For 10 crystals of space group Fmm2 we calculated the shear modulus and density with PET-OMat-S in UPET. The values are set out in the following table.

| crystal | shear modulus (GPa) | density (g/cm³) |
|---|---|---|
| Al2Ni3Cu2Rh | 59.3 | 7.84 |
| Fe2CoNi2Pt3 | 80.8 | 13.78 |
| HfTa3Si2 | 105.2 | 12.87 |
| Fe3CoNi | 60.2 | 8.31 |
| AlGaIn2Sb4 | 21.8 | 5.09 |
| Si3Sn | 32.8 | 3.35 |
| TaNbP2 | 123.0 | 8.68 |
| Fe2Co3Ni2Pt | 79.4 | 10.64 |
| Li2Ag2Sn2Sb3As | 13.3 | 5.54 |
| Al3Cu2Sn | 27.4 | 5.51 |

TaNbP2 shows the highest shear modulus in the table, at 123.0 GPa, whilst Li2Ag2Sn2Sb3As shows the lowest, at 13.3 GPa. Crystals whose shear modulus is higher mostly show a higher density as well.

Si3Sn and Li2Ag2Sn2Sb3As are an exception: the shear modulus of Si3Sn is higher (32.8 GPa against 13.3 GPa), but its density of 3.35 g/cm³ is lower than that of Li2Ag2Sn2Sb3As (5.54 g/cm³). Splitting the table, the 3 crystals that contain tin give a mean shear modulus of 24.5 GPa and the others 75.7 GPa.